Calculations with PET-OMat-S in UPET 0.3.1 supply the Young's modulus, elastic constant C44, elastic constant C13 and density of 20 crystals of space group P-6m2 that contain nitrogen, and these values make up the table below.

```
crystal	Young's modulus (GPa)	C44 (GPa)	C13 (GPa)	density (g/cm³)
HfTa2N3	361.6	158.24	235.7	14.26
TaNb2N3	530.3	195.75	151.4	10.24
TaW2N3	387.3	107.15	240.7	15.45
Nb4CrC2N3	495.7	192.68	159.8	7.61
ZrVN2	294.8	75.42	156.2	6.85
Cr2WN3	379.4	97.99	68.5	10.12
TaCr5N6	458.9	135.05	182.5	8.44
YAlN2	107.5	107.28	79.2	4.22
TaW4N5	358.8	91.28	261.6	15.61
TiNb3C2N2	303.5	68.40	156.0	7.25
ScInN2	163.7	95.03	95.8	5.41
Ti4MoN5	459.5	152.42	122.5	6.01
Zr5C2N3	168.0	17.73	85.6	6.73
Mn2In2N3Cl3	35.4	14.16	32.6	4.81
Ta2NbCN2	484.4	170.78	163.1	12.23
Ta2Nb2CrN5	444.2	130.76	129.5	10.51
Zr2TaNbN4	376.5	120.50	161.1	9.34
Ti5C2N3	262.7	37.72	83.5	4.97
TiWSN	130.0	66.80	181.4	9.14
HfW5N6	361.3	160.71	281.2	15.62
```

The Young's modulus is highest for TaNb2N3, which reaches 530.3 GPa, and lowest for Mn2In2N3Cl3, which has 35.4 GPa. In most cases, the crystals whose elastic constant C44 is higher are also those whose Young's modulus is higher. One exception is YAlN2. Its elastic constant C44 of 107.28 GPa exceeds the 68.40 GPa of TiNb3C2N2, while its Young's modulus, at 107.5 GPa, is lower than that of TiNb3C2N2, at 303.5 GPa. Averaged over the 8 crystals that contain tantalum, the Young's modulus is 425.2 GPa. For the remaining crystals the mean is 263.5 GPa. For TaW2N3 and YAlN2, the elastic constants C44 are nearly equal (107.15 GPa, 107.28 GPa), whereas the Young's moduli, 387.3 GPa and 107.5 GPa, differ markedly.